**Point defects in crystals that contain phosphorus: defect formation energy, outward shift of the neighbours and maximum shift of a host atom**

The table lists the defect formation energy, outward shift of the neighbours and maximum shift of a host atom of 9 point defects in crystals that contain phosphorus, calculated with PET-OMat-S in UPET.

```
crystal     crystal structure                                               defect  defect formation energy (eV)  mean outward shift of neighbours (Å)  max. shift of a host atom (Å)
TaNb2P3                 P-6m2                   P-on-Nb antisite, cell of 24 atoms                         4.130                                  0.03                            0.1
WMoAsP3                    Cm                  As-on-Mo antisite, cell of 36 atoms                         3.343                                  0.09                            0.2
ScAl2P3                 P-6m2                  Al-on-Sc antisite, cell of 24 atoms                         2.476                                 -0.04                            0.0
AlIn4As2P3                R3m  P vacancy (next to 1 Al and 3 In), cell of 29 atoms                         2.472                                 -0.19                            0.2
AlGa5P6                    Cm     P-on-Ga antisite (site 5 of 5), cell of 24 atoms                         2.419                                 -0.01                            0.1
In6AsP5                  C222            P vacancy (site 1 of 3), cell of 23 atoms                         2.102                                 -0.12                            0.4
MnNiP                   P-62m  P vacancy (next to 3 Mn and 6 Ni), cell of 26 atoms                         2.030                                 -0.05                            0.1
GaIn3As3P                Pmm2    P-on-In antisite (next to 4 As), cell of 32 atoms                         1.767                                 -0.15                            0.2
In4Sb2AsP                 R3m     P-on-Sb antisite (site 2 of 2), cell of 32 atoms                        -0.199                                 -0.19                            0.2
```

Averaged over the 4 crystals that contain indium, the outward shift of the neighbours is -0.16 Å. For the remaining crystals the mean is 0.00 Å. Crystals with a larger outward shift of the neighbours tend to have a higher defect formation energy as well. The tendency does not hold for the P vacancy in MnNiP and the P vacancy in AlIn4As2P3. Although the P vacancy in MnNiP has a larger outward shift of the neighbours (-0.05 Å, against -0.19 Å for the P vacancy in AlIn4As2P3), its defect formation energy of 2.030 eV is lower than the 2.472 eV of the P vacancy in AlIn4As2P3. All defects are neutral, and their energies refer to atoms exchanged with the pure elements.